## Table of volume per atom, formation energy and density for crystals of space group P4/mmm

The values in the following table are volume per atom, formation energy and density for 12 crystals of space group P4/mmm, all computed with PBE in the unnamed plane-wave code. The densities are likely slightly too low, since PBE usually gives volumes slightly larger than measured.

```
crystal,volume per atom (Å³),formation energy (eV/atom),density (g/cm³)
FeCo6Pt7,13.61,-0.102,15.469
FeHgPt2,16.10,-0.104,16.668
FeCoPt2,13.78,-0.186,15.214
La2MgTlAg4,24.28,-0.277,8.020
CaZr2SnS6,24.75,-1.141,3.580
Ba2MnHgS4,30.11,-1.220,4.539
NbSn2BiO6,15.37,-1.305,6.861
SrGe2PbO6,11.64,-1.717,7.647
KScSn2O6,13.19,-1.787,5.254
RbKCl2,35.21,-1.986,2.305
NaCa2V3O10,12.27,-2.469,3.519
LaYTi2O6,12.04,-3.060,5.788
```

Broadly, a higher density comes with a higher formation energy in this table, although the pattern is not strict. SrGe2PbO6 and CaZr2SnS6 go against this tendency. SrGe2PbO6 has the higher density (7.647 g/cm³ against 3.580 g/cm³), yet its formation energy is lower (−1.717 eV/atom against −1.141 eV/atom). LaYTi2O6 likewise does not follow the pattern when set beside Ba2MnHgS4. With 5.788 g/cm³ against 4.539 g/cm³, its density is higher, while its formation energy is lower: −3.060 eV/atom for LaYTi2O6 and −1.220 eV/atom for Ba2MnHgS4.